**Computed density, mean nearest-neighbour distance and formation energy for a set of crystals of space group P6_3/mmc**

The 9 crystals of space group P6_3/mmc below are listed with their density, mean nearest-neighbour distance and formation energy, computed by PET-OMat-S in UPET 0.3.1. The mean atomic mass is not a calculated result. It follows from the chemical formula.

```
crystal,density (g/cm³),mean nearest-neighbour distance (Å),formation energy (eV/atom),mean atomic mass (u)
Ti2GeC,5.57,2.282,-0.840,45.1
CoSi,4.85,2.245,0.067,43.5
TiPd3,10.09,2.774,-0.652,91.8
AlCu3,7.30,2.588,-0.194,54.4
CePdAs,8.26,2.748,-1.121,107.2
ZrN,6.15,2.182,-1.665,52.6
In2Bi,8.19,3.247,-0.023,146.2
TiMnSb,7.34,2.695,-0.214,74.9
MnZn3,7.43,2.674,-0.028,62.8
```

Of the crystals listed, In2Bi has the largest mean nearest-neighbour distance (3.247 Å) and ZrN the smallest (2.182 Å). A larger mean nearest-neighbour distance mostly goes with a higher mean atomic mass in these crystals. Counter to this, Ti2GeC combines a larger mean nearest-neighbour distance than ZrN (2.282 Å against 2.182 Å) with a lower mean atomic mass (45.1 u against 52.6 u).